**Crystals of three elements compared by density, volume per atom and maximum atomic spin moment**

Below are density, volume per atom and maximum atomic spin moment for 9 crystals of three elements. All values come from r2SCAN+rVV10 calculations run in the unnamed code.

```json
[
  {"crystal": "FeRu5Sn6 (C2/m)", "density (g/cm³)": 9.13, "volume per atom (Å³)": 19.3, "max. spin moment of an atom (μB)": 2.98},
  {"crystal": "BiFeO3 (R3c)", "density (g/cm³)": 8.48, "volume per atom (Å³)": 12.3, "max. spin moment of an atom (μB)": 3.87},
  {"crystal": "VSnTe4 (P2/m)", "density (g/cm³)": 6.48, "volume per atom (Å³)": 29.0, "max. spin moment of an atom (μB)": 1.73},
  {"crystal": "MnCo5Pd2 (I4/mmm)", "density (g/cm³)": 9.48, "volume per atom (Å³)": 12.3, "max. spin moment of an atom (μB)": 3.75},
  {"crystal": "Fe2CoNi (Imm2)", "density (g/cm³)": 8.49, "volume per atom (Å³)": 11.2, "max. spin moment of an atom (μB)": 2.85},
  {"crystal": "VSnSe4 (P2/m)", "density (g/cm³)": 5.76, "volume per atom (Å³)": 23.3, "max. spin moment of an atom (μB)": 1.43},
  {"crystal": "ZrCoF6 (Fm-3m)", "density (g/cm³)": 3.39, "volume per atom (Å³)": 16.2, "max. spin moment of an atom (μB)": 2.63},
  {"crystal": "ZrNiF6 (Fm-3m)", "density (g/cm³)": 3.45, "volume per atom (Å³)": 15.9, "max. spin moment of an atom (μB)": 1.74},
  {"crystal": "LuMnRh2 (Heusler)", "density (g/cm³)": 11.28, "volume per atom (Å³)": 16.0, "max. spin moment of an atom (μB)": 4.03}
]
```

LuMnRh2 has the largest maximum atomic spin moment in the table (4.03 μB), and VSnSe4 has the smallest maximum atomic spin moment (1.43 μB). In general, the density increases with the maximum atomic spin moment, though not in every case. BiFeO3 and FeRu5Sn6 go against this. BiFeO3 has the larger maximum atomic spin moment (3.87 μB against 2.98 μB), yet its density, 8.48 g/cm³, is lower than that of FeRu5Sn6, 9.13 g/cm³. A mean maximum atomic spin moment of 2.05 μB holds for the 3 crystals that contain tin. The rest average 3.15 μB.